Using SIESTA with LDA, we computed formation energy, volume per atom and density for 11 crystals of space group P4/mmm. The values follow. The mean atomic mass is not a calculated result but follows from the formula. Measured volumes are usually slightly larger than those from LDA, so its densities are usually slightly too high.

<table>
<tr><th>crystal</th><th>formation energy (eV/atom)</th><th>volume per atom (Å³)</th><th>mean atomic mass (u)</th><th>density (g/cm³)</th></tr>
<tr><td>TiNbC2</td><td>−0.8578</td><td>10.381</td><td>41</td><td>6.59</td></tr>
<tr><td>ZrHfN2</td><td>−2.4093</td><td>11.398</td><td>74</td><td>10.84</td></tr>
<tr><td>SrAsNO2</td><td>−1.6031</td><td>11.434</td><td>42</td><td>6.06</td></tr>
<tr><td>Ca2NbSnO6</td><td>−2.8620</td><td>12.701</td><td>39</td><td>5.07</td></tr>
<tr><td>Sr2ZrTiO6</td><td>−3.7283</td><td>12.705</td><td>41</td><td>5.36</td></tr>
<tr><td>BaNb2PbO6</td><td>−2.8847</td><td>13.164</td><td>63</td><td>7.90</td></tr>
<tr><td>VPt</td><td>−0.5875</td><td>13.504</td><td>123</td><td>15.13</td></tr>
<tr><td>NiIrSi4</td><td>−0.5027</td><td>13.916</td><td>61</td><td>7.22</td></tr>
<tr><td>InBi2BrO4</td><td>−1.6173</td><td>16.377</td><td>85</td><td>8.58</td></tr>
<tr><td>InAuO</td><td>−0.1395</td><td>16.700</td><td>109</td><td>10.86</td></tr>
<tr><td>Pb2TeSe</td><td>−0.4562</td><td>30.589</td><td>155</td><td>8.43</td></tr>
</table>

Where the mean atomic mass is higher, the density is usually higher too. An exception: Pb2TeSe has the higher mean atomic mass (155 u against 74 u for ZrHfN2) but a lower density (8.43 g/cm³ against 10.84 g/cm³).

A larger volume per atom, 30.589 Å³ against 11.398 Å³, makes Pb2TeSe less dense than ZrHfN2, even though its atoms are heavier. Of all entries, VPt has the highest density, at 15.13 g/cm³, and Ca2NbSnO6 the lowest, at 5.07 g/cm³.